Computed electron affinity, minimum direct gap, surface energy and ionisation energy across films with (11-20) faces

Each row below is one of 6 films with (11-20) faces, with its electron affinity, minimum direct gap, surface energy and ionisation energy as calculated by the unnamed code using r2SCAN.

| crystal | crystal structure | film | electron affinity (eV) | minimum direct gap (eV) | surface energy (J/m²) | ionisation energy (eV) |
|---|---|---|---|---|---|---|
| Ga2In2AsN3(11-20) | R3m | 8.9 Å | 4.64 | 0.3 | 0.8 | 4.840 |
| AlInSbAs(11-20) | P3m1 | 13.0 Å | 4.03 | 1.1 | 0.5 | 5.141 |
| Ga4InP5(11-20) | R3m | 7.8 Å | 4.02 | 1.9 | 0.8 | 5.579 |
| Zn3HgS4(11-20) | P3m1 | 5.8 Å | 3.85 | 2.5 | 0.4 | 6.323 |
| Mg2ZnCdO4(11-20) | P3m1 | 5.0 Å | 3.59 | 2.1 | 1.2 | 5.698 |
| In4AsP3(11-20) | R3m | 4.2 Å | 3.50 | 2.1 | 0.5 | 5.538 |

Crystals with a higher ionisation energy tend to have a larger minimum direct gap as well, though not in every case. The trend does not hold for Ga4InP5(11-20) and In4AsP3(11-20). Ga4InP5(11-20) has a higher ionisation energy than In4AsP3(11-20) (5.579 eV and 5.538 eV). Its minimum direct gap of 1.9 eV is still smaller than the 2.1 eV of In4AsP3(11-20). Of all entries, Ga2In2AsN3(11-20) has the smallest minimum direct gap and Zn3HgS4(11-20) the largest, at 0.3 eV and 2.5 eV respectively. Grouping the rows helps here: the crystals that contain arsenic, 3 in all, have a mean minimum direct gap of 1.2 eV, and the others have a mean of 2.2 eV.